### Single layers: calculated net spin moment per atom and density of states near the Fermi level

Listed below are 11 single layers together with their net spin moment per atom and density of states near the Fermi level, as calculated with LDA in SIESTA 5.4.2.

```
crystal    net moment per atom (μB)  DOS within 0.2 eV of the Fermi level (states/eV per atom)
CrPI                           0.66                                                        0.7
NbCrTe4                        0.38                                                        0.5
Zn3FeBr8                       0.33                                                        0.6
MnPTe3                         0.31                                                        0.9
MnCoTeSe                       0.21                                                        0.9
CuBr2                          0.20                                                        1.4
VSn2Se3S3                      0.04                                                        0.3
VSnS4                          0.04                                                        0.5
VSeS                           0.00                                                        0.8
IrMoS4                         0.00                                                        0.7
NbVS4                          0.00                                                        0.9
```

Knowing the net spin moment per atom of a crystal here tells us little about its density of states near the Fermi level, since the two do not appear to be related in any clear way. If we separate out the 5 crystals that contain sulfur, their mean net spin moment per atom comes to 0.02 μB, while the rest average 0.35 μB.